Here we look at 7 films with (110) faces. Their surface energy and work function were calculated with r2SCAN, using GPAW 26.7.0, and are given in the table.

| crystal | crystal structure | film | surface energy (J/m²) | work function (eV) |
|---|---|---|---|---|
| AuSn(110) | CsCl type | 14.8 Å | 0.39 | 4.385 |
| NbFeSb(110) | half-Heusler | 6.2 Å | 2.13 | 4.147 |
| NbP(110) | I4_1md | 7.1 Å | 2.27 | 3.911 |
| Ta(110) | bcc | 13.9 Å | 2.54 | 4.817 |
| TiRu(110) | CsCl type | 10.8 Å | 2.77 | 4.562 |
| SrB6(110) | Pm-3m | 8.9 Å | 3.03 | 4.909 |
| Ir(110) | fcc | 4.1 Å | 3.05 | 4.737 |

SrB6(110) comes out with the largest work function in the table, 4.909 eV, while NbP(110) has the smallest, 3.911 eV. Most of the time, the crystals whose work function is larger are also the ones whose surface energy is higher. One case that goes against this is AuSn(110) compared with NbP(110). With a work function of 4.385 eV against 3.911 eV, AuSn(110) has the larger work function, but its surface energy of 0.39 J/m² is lower than the 2.27 J/m² of NbP(110).